Computed work function, mean nearest-neighbour distance and maximum atomic spin moment of selected films that contain selenium

SIESTA 5.4.2 calculations at the PBE level gave the work function, mean nearest-neighbour distance and maximum atomic spin moment of 6 films that contain selenium shown in the table.

```
crystal         crystal structure                    film  work function (eV)  mean nearest-neighbour distance (Å)  max. spin moment of an atom (μB)
V2SeS(11-20)                    –   7 Å, S at the surface               4.239                                 2.43                              2.31
VSe(11-20)                      –  7 Å, Se at the surface               4.160                                 2.53                              2.56
Cr5Se4O6(001)                   –  7 Å, Se at the surface               4.849                                 1.93                              2.72
V2PSe(11-20)                    –   7 Å, P at the surface               4.673                                 2.40                              1.87
V2SeO3(100)                     –  9 Å, Se at the surface               5.347                                 1.95                              1.46
CdNiSe2(11-20)                R3m                   4.1 Å               5.184                                 2.39                              0.61
```

With 5.347 eV, V2SeO3(100) has the largest work function in the table, while VSe(11-20) has the smallest, 4.160 eV. Crystals with a larger work function mostly have a smaller mean nearest-neighbour distance. The trend is broken by V2SeO3(100) and Cr5Se4O6(001). With 5.347 eV, V2SeO3(100) has a larger work function than Cr5Se4O6(001) with 4.849 eV, but the mean nearest-neighbour distance of V2SeO3(100) (1.95 Å) is larger than that of Cr5Se4O6(001) (1.93 Å).